Work function and density of states near the Fermi level for a set of films with (001) faces

We report the work function and density of states near the Fermi level of 10 films with (001) faces. The values were obtained from r2SCAN calculations in GPAW. The crystal structures had been relaxed beforehand with a different method, PBE.

| crystal | crystal structure | film | work function (eV) | DOS within 0.2 eV of the Fermi level (states/eV per atom) |
|---|---|---|---|---|
| ZrC(001) | rock salt | 7.1 Å | 3.778 | 0.15 |
| WSi2(001) | I4/mmm | 15.6 Å | 4.608 | 0.27 |
| Au(001) | fcc | 8.3 Å | 5.053 | 0.29 |
| Al2CuAgAu(001) | – | 9 Å, Au at the surface | 4.540 | 0.30 |
| NbC(001) | rock salt | 13.4 Å | 3.632 | 0.33 |
| TiGe2(001) | Fddd | 4.4 Å | 3.871 | 0.46 |
| MoSiGe(001) | Cmcm | 9.3 Å | 4.263 | 0.51 |
| Te(001) | Pm-3m | 9.6 Å | 4.550 | 0.64 |
| Mo(001) | bcc | 15.8 Å | 3.779 | 0.83 |
| Ti2Sb(001) | – | 12 Å, Sb at the surface | 4.257 | 0.90 |

The largest work function in the table belongs to Au(001), at 5.053 eV, and the smallest work function to NbC(001), at 3.632 eV. No consistent trend connects the work function with the density of states near the Fermi level in this table. Al2CuAgAu(001) and Te(001) match closely in work function (4.540 eV, 4.550 eV) but not in density of states near the Fermi level (0.30 states/eV per atom, 0.64 states/eV per atom).